# Electron affinity, mean nearest-neighbour distance and layer spacing of sheets that contain selenium

This table shows the electron affinity, mean nearest-neighbour distance and layer spacing of 14 sheets that contain selenium. None of the values is measured: all were calculated in GPAW with PBE+D3(BJ).

```json
[
  {"crystal": "MoSe2", "form": "4 layers", "electron affinity (eV)": 4.09, "mean nearest-neighbour distance (Å)": 2.53, "layer spacing (Å)": 6.35},
  {"crystal": "AlAuSe2", "form": "2 layers", "electron affinity (eV)": 4.26, "mean nearest-neighbour distance (Å)": 2.45, "layer spacing (Å)": 5.51},
  {"crystal": "InSe", "form": "parallel, Se over Se", "electron affinity (eV)": 4.48, "mean nearest-neighbour distance (Å)": 2.66, "layer spacing (Å)": 9.10},
  {"crystal": "Bi2Te2Se", "form": "3 layers", "electron affinity (eV)": 4.62, "mean nearest-neighbour distance (Å)": 3.05, "layer spacing (Å)": 9.91},
  {"crystal": "Pt2SnSe6", "form": "2 layers", "electron affinity (eV)": 4.68, "mean nearest-neighbour distance (Å)": 2.54, "layer spacing (Å)": 5.37},
  {"crystal": "Bi2TeSe2", "form": "parallel, Se over Se", "electron affinity (eV)": 4.71, "mean nearest-neighbour distance (Å)": 2.94, "layer spacing (Å)": 10.81},
  {"crystal": "Y2Se3", "form": "3 layers", "electron affinity (eV)": 4.74, "mean nearest-neighbour distance (Å)": 2.79, "layer spacing (Å)": 9.48},
  {"crystal": "Bi2Se2S", "form": "parallel, Se over Se", "electron affinity (eV)": 4.99, "mean nearest-neighbour distance (Å)": 2.87, "layer spacing (Å)": 10.38},
  {"crystal": "Bi2Se3", "form": "parallel, Se over a deeper Se", "electron affinity (eV)": 5.06, "mean nearest-neighbour distance (Å)": 2.90, "layer spacing (Å)": 9.53},
  {"crystal": "Hf2Se3S", "form": "2 layers", "electron affinity (eV)": 5.09, "mean nearest-neighbour distance (Å)": 2.61, "layer spacing (Å)": 6.05},
  {"crystal": "HfSeS", "form": "parallel, S over Hf", "electron affinity (eV)": 5.15, "mean nearest-neighbour distance (Å)": 2.59, "layer spacing (Å)": 6.10},
  {"crystal": "ZrHfSe4", "form": "3 layers", "electron affinity (eV)": 5.19, "mean nearest-neighbour distance (Å)": 2.67, "layer spacing (Å)": 6.07},
  {"crystal": "SnSe2", "form": "2 layers", "electron affinity (eV)": 5.27, "mean nearest-neighbour distance (Å)": 2.73, "layer spacing (Å)": 6.01},
  {"crystal": "HfSe2", "form": "turned 180°, Se over a hollow", "electron affinity (eV)": 5.54, "mean nearest-neighbour distance (Å)": 2.69, "layer spacing (Å)": 6.29}
]
```

There is a tendency in the table for the layer spacing to be larger where the mean nearest-neighbour distance is larger. We should not read too much into this tendency. For SnSe2 the mean nearest-neighbour distance is 2.73 Å and for MoSe2 it is 2.53 Å, so SnSe2 has the larger mean nearest-neighbour distance. Its layer spacing, however, is smaller, at 6.01 Å against 6.35 Å. The layer spacing ranges from 5.37 Å for Pt2SnSe6 to 10.81 Å for Bi2TeSe2.